# The maximum gap near the Fermi level, substitution energy and distance to the site's neighbours of gallium-doped crystals from calculation

The maximum gap near the Fermi level, substitution energy and distance to the site's neighbours reported here for 10 gallium-doped crystals are calculated values. I obtained them with LDA, as implemented in VASP, and list them in the table.

| crystal | crystal structure | defect | max. gap near the Fermi level (eV) | substitution energy (eV) | mean distance to neighbours (Å) |
|---|---|---|---|---|---|
| MgZn2CdO4 | Pmm2 | Ga-doped, −3% biaxial strain in the (100) plane, cell of 32 atoms | 0.905 | -1.936 | 1.861 |
| Mg2ZnO3 | P3m1 | Ga-doped, cell of 36 atoms | 1.479 | 0.144 | 1.881 |
| Al4InSbAs4 | Imm2 | Ga-doped, cell of 30 atoms | 0.796 | 0.182 | 2.528 |
| HfGeO4 | Cmmm | Ga-doped, cell of 24 atoms | 2.055 | 1.217 | 1.999 |
| InAlN2 | P3m1 | Ga-doped, cell of 36 atoms | 1.012 | 1.724 | 1.991 |
| AlN | wurtzite | Ga-doped, cell of 48 atoms | 4.247 | 1.901 | 1.929 |
| MgO | P4_2/mnm | Ga-doped, cell of 32 atoms | 3.173 | 3.034 | 1.889 |
| Si3N4 | P31c | Ga-doped, cell of 28 atoms | 4.455 | 3.725 | 1.864 |
| La2Si3O9 | P6_3/m | Ga-doped, cell of 28 atoms | 4.426 | 5.509 | 1.828 |
| SrTiO3 | cubic perovskite | Ga-doped, cell of 40 atoms | 1.889 | 5.740 | 1.954 |

- I find the largest maximum gap near the Fermi level for Ga-doped Si3N4 (4.455 eV) and the smallest maximum gap near the Fermi level for Ga-doped Al4InSbAs4 (0.796 eV).
- I observe a general tendency for the substitution energy to be higher in crystals whose maximum gap near the Fermi level is larger, with some exceptions.
- This does not hold for Ga-doped AlN and Ga-doped SrTiO3. Although Ga-doped AlN has the larger maximum gap near the Fermi level (4.247 eV against 1.889 eV), its substitution energy (1.901 eV) is lower than that of Ga-doped SrTiO3 (5.740 eV).

All defects are neutral, and their energies refer to atoms exchanged with the pure elements.